Computed band gap, ionisation energy, mean nearest-neighbour distance and surface energy for films that contain selenium

The table gives the band gap, ionisation energy, mean nearest-neighbour distance and surface energy calculated for 18 films that contain selenium. The calculations were performed with GPAW 26.7.0 at the r2SCAN level.

```
crystal	crystal structure	film	band gap (eV)	ionisation energy (eV)	mean nearest-neighbour distance (Å)	surface energy (J/m²)
GeSe2O6(010)	P2_1/c	7.0 Å	3.802	7.75	1.7338	0.8
LiGaSe2(110)	I-42d	8.3 Å	2.845	6.32	2.3944	0.5
Na4SeS(101)	P4/mmm	15.3 Å	2.773	4.15	2.8445	0.3
Zn2TeSe(11-20)	P3m1	6.3 Å	2.568	5.89	2.4450	0.3
MgSe(001)	rock salt	13.6 Å	2.511	5.55	2.6898	0.4
CaSe(110)	rock salt	12.5 Å	2.295	4.59	2.8932	0.9
MgPbTeSe(11-20)	R3m	4.3 Å	2.283	5.40	2.6819	0.2
Cd3Se2S(100)	I-4m2	4.3 Å	2.264	5.96	2.5205	0.3
ZnSe(10-10)	wurtzite	10.4 Å	2.255	5.91	2.3925	0.4
Cd2SeS(100)	Pmn2_1	6.3 Å	1.998	5.98	2.5179	0.4
SrMgSe2(110)	P4/mmm	11.8 Å	1.792	4.72	2.8062	0.2
PbSe(001)	rock salt	6.2 Å	1.647	4.59	2.7891	0.2
CdPbSeS(11-20)	P3m1	6.1 Å	1.413	5.07	2.6036	0.4
SnPb2Te2Se(11-20)	P-3m1	4.4 Å	1.294	4.70	2.8828	0.2
GeSnSe2(110)	Cmc2_1	12.5 Å	1.282	4.89	2.6089	0.1
InCuSeS(010)	Cc	8.0 Å	0.936	5.18	2.3448	0.5
InCuSe2(110)	I-42d	8.2 Å	0.901	5.16	2.4202	0.4
TlCuSe2(110)	I-42d	4.1 Å	0.401	4.99	2.4043	0.3
```

A higher ionisation energy is generally accompanied by a smaller mean nearest-neighbour distance, although the trend is not strict. An exception is found for Cd2SeS(100) and InCuSeS(010). The ionisation energy of Cd2SeS(100) is higher (5.98 eV against 5.18 eV), yet its mean nearest-neighbour distance is larger (2.5179 Å against 2.3448 Å). Of all entries, CaSe(110) shows the largest mean nearest-neighbour distance (2.8932 Å) and GeSe2O6(010) the smallest (1.7338 Å).